Here 10 crystals of space group I-42m that contain sulfur are set side by side by their lattice parameter a, refractive index, effective hole mass and maximum zone-centre phonon frequency without LO shift. Every value was computed with PBEsol using VASP.

| crystal | a (Å) | long-wavelength refractive index | hole mass (mₑ) | max. phonon at Γ, no LO shift (cm⁻¹) |
|---|---|---|---|---|
| Be2InCuS4 | 5.11 | 2.63 | 0.485 | 549.47 |
| Zn2AlCuS4 | 5.31 | 2.54 | 0.575 | 429.71 |
| Zn2GaCuS4 | 5.32 | 2.68 | 0.407 | 350.41 |
| Mg2AlCuS4 | 5.44 | 2.31 | 1.133 | 420.48 |
| LiAg2PS4 | 5.59 | 2.53 | 0.948 | 496.49 |
| KAg2PS4 | 6.50 | 2.50 | 0.558 | 514.66 |
| RbAg2PS4 | 6.55 | 2.50 | 0.588 | 513.30 |
| CsAg2PS4 | 6.62 | 2.52 | 0.680 | 509.16 |
| SrLi2SnS4 | 6.65 | 2.31 | 0.776 | 374.33 |
| BaNa2SiS4 | 7.05 | 2.10 | 1.233 | 498.03 |

BaNa2SiS4 has the lowest refractive index in the table (2.10), and Zn2GaCuS4 the highest (2.68). In most cases, the crystals with the larger effective hole mass turn out to be the ones with the lower refractive index. Not every crystal follows suit. Although LiAg2PS4 exceeds KAg2PS4 in effective hole mass, with 0.948 mₑ against 0.558 mₑ, its refractive index of 2.53 is higher than that of KAg2PS4, which is 2.50.